**Crystals of two elements compared by minimum direct gaps**

For 9 crystals of two elements, the minimum direct gaps were calculated with GPAW at the PBE level and are given in the table. The crystal structures had been relaxed with r2SCAN before these calculations. The mean atomic mass depends only on the formula and is therefore not a calculated result.

```
crystal    structure  mean atomic mass (u)  minimum direct gap (eV)
CO2           C222_1                 14.67                    7.200
MgF2          rutile                 20.77                    7.069
SiO2          C222_1                 20.03                    6.404
AlN      zinc blende                 20.49                    4.238
ZrO2            Pbcn                 41.07                    4.143
GeO2          C222_1                 34.88                    3.685
GeO2          P6_222                 34.88                    3.433
Bi2Se3          Pnma                130.97                    0.988
CuBr        wurtzite                 71.72                    0.206
```

There is a tendency for the mean atomic mass to be lower in crystals whose minimum direct gap is larger. ZrO2 has a larger minimum direct gap than GeO2 (P6_222) (4.143 eV against 3.433 eV), but its mean atomic mass is higher (41.07 u against 34.88 u).

For CO2 7.200 eV, SiO2 6.404 eV, GeO2 (C222_1) 3.685 eV, where only one element changes down its group, the minimum direct gap becomes smaller at every step. Of all crystals in the table, CO2 has the largest minimum direct gap, at 7.200 eV. CuBr has the smallest, at 0.206 eV.